Crystals of four elements: calculated density of states near the Fermi level and formation energy

Listed here are 12 crystals of four elements together with their density of states near the Fermi level and formation energy, as calculated in GPAW at the LDA level.

| crystal | DOS within 0.2 eV of the Fermi level (states/eV per atom) | formation energy (eV/atom) |
|---|---|---|
| Mn2Al2GePb (P4mm) | 0.719 | 0.046 |
| Cu2Ag2PI (P4mm) | 0.128 | 0.013 |
| LaMn2BiSb (P3m1) | 0.656 | -0.016 |
| TaMnAlNi (F-43m) | 0.749 | -0.326 |
| SrAlAg2Sb (I4mm) | 0.284 | -0.441 |
| Ni2PdPtSi2 (P3m1) | 0.400 | -0.527 |
| K2TaBiS6 (P4/mmm) | 0.494 | -0.686 |
| Al2GaPN2 (P3m1) | 0.102 | -0.734 |
| Hf4CdSnC2 (P-6m2) | 0.359 | -0.750 |
| Ti3Co3Si2Ge (P-6) | 0.761 | -0.835 |
| Ti4AlGeC2 (P-6m2) | 0.381 | -0.842 |
| Hf2Ti3CN4 (C2/m) | 0.356 | -1.898 |

- Of the crystals listed, Mn2Al2GePb has the highest formation energy (0.046 eV/atom) and Hf2Ti3CN4 the lowest (-1.898 eV/atom).
- The density of states near the Fermi level shows no obvious dependence on the formation energy across the table.
- The 3 crystals that contain titanium have a mean formation energy of -1.192 eV/atom. For the remainder the mean is -0.380 eV/atom.

Whether each of these crystals can actually be made is not settled by such calculations. Some are known only on paper.